Volume per atom and bulk modulus across a set of crystals that contain cadmium

We calculated the volume per atom and bulk modulus of 12 crystals that contain cadmium with PET-OMat-S, using UPET. The results are shown in the table below.

```
crystal,structure,volume per atom (Å³),bulk modulus (GPa)
Zn3Cd3Te2Se2S2,Pc,27.216,47
BeCd4Te4Se,R3m,32.230,39
ZnBeCd3Te4Se,C222,30.640,42
CdCu3O4,Pm,12.514,96
Zn2CdC3N6,C2/m,11.876,95
Al11Cd,Amm2,17.174,70
MgCdTe2,P3m1,35.418,35
Cd3Hg2Se3S2,R3m,28.712,46
Mg3CdS4,P-43m,23.826,54
CdSnAsP,R3m,28.131,46
Th2LaCd3Ir3,Amm2,22.984,108
MgZn2Cd3S6,P3m1,23.609,57
```

As a rule, crystals with a larger volume per atom have a lower bulk modulus, though the rule does not hold in every case. We can see an exception when we compare Th2LaCd3Ir3 with Zn2CdC3N6. Th2LaCd3Ir3 has the larger volume per atom (22.984 Å³ against 11.876 Å³), and yet its bulk modulus of 108 GPa is higher than the 95 GPa of Zn2CdC3N6. It helps to compare groups. Among the 4 crystals that contain tellurium, the bulk modulus averages 41 GPa, whereas the remaining crystals average 72 GPa.